Comparison of films with (010) faces by work function and surface energy

The work function and surface energy of 13 films with (010) faces follow, all computed in Quantum ESPRESSO 7.5 with PBEsol.

| crystal | crystal structure | film | work function (eV) | surface energy (J/m²) |
|---|---|---|---|---|
| CoB(010) | Pnma | 9.1 Å | 5.438 | 3.48 |
| PdSi(010) | Pnma | 6.9 Å | 4.712 | 1.63 |
| Hf2NiCu(010) | Amm2 | 6.4 Å | 3.646 | 2.08 |
| La2HgSi2Pb(010) | Imm2 | 4.6 Å | 2.910 | 0.70 |
| ScAl2In3N6(010) | C2/m | 4.7 Å | 4.889 | 2.44 |
| Sc4AlInN6(010) | C2/m | 4.7 Å | 3.301 | 3.07 |
| CoNi3Si2(010) | P2_1/m | 5.5 Å | 5.018 | 2.50 |
| PdPtGe2(010) | P2_1/m | 3.6 Å | 4.927 | 1.04 |
| TiAl3NiPt(010) | Amm2 | 7.8 Å | 4.458 | 1.86 |
| Al4Cu5Ir(010) | C2/m | 4.0 Å | 4.548 | 1.58 |
| CuF2(010) | P2_1/c | 7.0 Å | 7.189 | 0.50 |
| Al4RuMo(010) | Cmmm | 4.2 Å | 3.464 | 1.38 |
| Ti3NbCN3(010) | Cm | 4.5 Å | 3.625 | 3.21 |

At the top in surface energy stands CoB(010) with 3.48 J/m², at the bottom CuF2(010) with 0.50 J/m². No clear trend links surface energy to work function in this table. Crystals that contain nitrogen (3 in the table) average 2.91 J/m² in surface energy, against 1.68 J/m² for the others.